Calculated maximum gap near the Fermi level and maximum atomic spin moment of point defects in crystals that contain oxygen

The table below lists the maximum gap near the Fermi level and maximum atomic spin moment of 9 point defects in crystals that contain oxygen, calculated with vdW-DF-cx in SIESTA 5.4.2. Structural relaxation had been carried out beforehand with r2SCAN, and the resulting structures were used without further change.

```
crystal,crystal structure,defect,max. gap near the Fermi level (eV),max. spin moment of an atom (μB)
SnSiO4,P2_1,"Ga-doped, cell of 24 atoms",2.381,0.5
In2O3,R-3c,25% Li,2.010,0.4
MgZnO2,P3m1,"Zn vacancy (site 3 of 3), cell of 47 atoms",2.606,0.3
ZnSiO3,R-3,"Fe-doped, cell of 40 atoms",0.836,1.7
SnO2,I4_1/amd,"N-doped, cell of 30 atoms",1.161,0.9
SrTiO3,cubic perovskite,"Ti vacancy, cell of 34 atoms",2.161,0.4
GeO2,P4_2/mnm,"N-doped, cell of 24 atoms",0.619,0.7
YScSi2O7,C2,"Bi-doped, cell of 33 atoms",2.831,0.3
CuPbAsO4,P-1,"Cu-on-Pb antisite, cell of 28 atoms",2.025,0.4
```

Crystals with a larger maximum atomic spin moment tend to have a smaller maximum gap near the Fermi level, although the relation is not strict. Ga-doped SnSiO4 departs from this tendency: its maximum atomic spin moment is larger than that of In2O3 with 25% Li (0.5 μB against 0.4 μB), yet its maximum gap near the Fermi level is larger (2.381 eV against 2.010 eV).